Using VASP 6.6.1 with TPSS, we calculated the minimum direct gaps for 9 crystals of space group Cc. The table shows what came out. The calculations start from structures that had already been relaxed with r2SCAN. The mean atomic mass in the table is not a result of the calculations. It follows directly from the formula.

| crystal | mean atomic mass (u) | minimum direct gap (eV) |
|---|---|---|
| YMg2NbO6 | 32.64 | 3.632 |
| Ca2YNbO6 | 35.80 | 3.620 |
| YNbZn2O6 | 40.86 | 3.341 |
| GaAl3N4 | 25.84 | 3.265 |
| YNbCd2O6 | 50.26 | 2.951 |
| WSnO5 | 54.65 | 1.656 |
| Al3GaP4 | 34.32 | 1.655 |
| GaAl3As4 | 56.29 | 1.503 |
| Al3GaSb4 | 79.71 | 0.894 |

The minimum direct gap spans from 0.894 eV for Al3GaSb4 to 3.632 eV for YMg2NbO6. On the whole, the mean atomic mass goes down as the minimum direct gap goes up: where the minimum direct gap is larger, the mean atomic mass tends to be lower. Not every pair fits. Ca2YNbO6 has a minimum direct gap of 3.620 eV and GaAl3N4 one of 3.265 eV, so the minimum direct gap of Ca2YNbO6 is larger, but the mean atomic mass of Ca2YNbO6 is higher: 35.80 u, compared with 25.84 u for GaAl3N4. Taking only the 4 crystals that contain niobium, we get a mean minimum direct gap of 3.386 eV. The other crystals give 1.795 eV.